## Results for point defects in crystals that contain tungsten: substitution energy and density of states near the Fermi level

We calculated the substitution energy and density of states near the Fermi level of 7 point defects in crystals that contain tungsten with r2SCAN in VASP. The table reports the results.

| crystal | crystal structure | defect | substitution energy (eV) | DOS within 0.4 eV of the Fermi level (states/eV per atom) |
|---|---|---|---|---|
| Zr2W2C3 | R3m | P-doped, cell of 28 atoms | 1.0 | 0.40 |
| TaWC | P3m1 | O-doped, cell of 27 atoms | -0.1 | 0.38 |
| HfTiW2O8 | Cmmm | F-doped, cell of 24 atoms | -0.3 | 0.31 |
| WSiGe | I4mm | Ga-doped, cell of 27 atoms | -0.3 | 0.20 |
| GaW3 | Pm-3n | Al-doped, cell of 32 atoms | -0.6 | 0.36 |
| WB2 | P6_3/mmc | Ta-doped, cell of 48 atoms | -1.2 | 0.25 |
| WN | WC type | B-doped, cell of 36 atoms | -1.5 | 0.46 |

The substitution energy is highest for P-doped Zr2W2C3 (1.0 eV). It is lowest for B-doped WN (-1.5 eV). The substitution energy does not follow the density of states near the Fermi level in any evident way. The defects are taken as neutral. Any atom added or removed is exchanged with its pure element.